This table reports the bulk modulus, shear modulus and elastic constant C11 of 16 crystals of space group P3m1, calculated with PET-OMAD-S using UPET. No calculation is involved in the mean atomic mass, which follows from the composition given by the formula.

| crystal | bulk modulus (GPa) | shear modulus (GPa) | mean atomic mass (u) | C11 (GPa) |
|---|---|---|---|---|
| HgCdTe2 | 40 | 11.7 | 142.05 | 56.2 |
| SiSnPb2 | 38 | 16.9 | 140.30 | 60.2 |
| Cd8Te3SeS4 | 49 | 12.7 | 93.08 | 67.9 |
| Zn3HgTe4 | 46 | 18.5 | 113.39 | 69.8 |
| Zn3HgTe2S2 | 53 | 19.5 | 89.51 | 73.2 |
| Al2GaIn3Sb6 | 45 | 22.7 | 99.89 | 79.1 |
| CaMg2BiAs | 42 | 26.9 | 74.52 | 80.1 |
| Si2SnPb | 52 | 25.5 | 95.52 | 86.8 |
| Si2Ge4SnPb | 57 | 29.6 | 84.07 | 97.0 |
| MgZn2SeS2 | 63 | 25.2 | 49.69 | 103.3 |
| CuAuSnBi | 80 | 23.9 | 147.05 | 103.8 |
| InAgAu2 | 109 | 23.3 | 154.16 | 125.4 |
| TaNbSi | 167 | 54.2 | 100.65 | 230.4 |
| NbSi3C4 | 204 | 64.2 | 28.15 | 383.0 |
| HfMo2CN2 | 302 | 98.8 | 68.40 | 460.5 |
| TiW3C2N2 | 325 | 199.1 | 81.43 | 580.9 |

There is a general tendency for the bulk modulus to be higher where the elastic constant C11 is higher. This does not hold for CaMg2BiAs compared with Cd8Te3SeS4. With a higher elastic constant C11, 80.1 GPa versus 67.9 GPa, CaMg2BiAs nonetheless has a lower bulk modulus, 42 GPa versus 49 GPa. Splitting the table into the 3 crystals that contain carbon and the rest gives mean values of elastic constant C11 of 474.8 GPa and 94.9 GPa, respectively. With 580.9 GPa, TiW3C2N2 shows the highest elastic constant C11 in the table, while the lowest elastic constant C11, 56.2 GPa, belongs to HgCdTe2.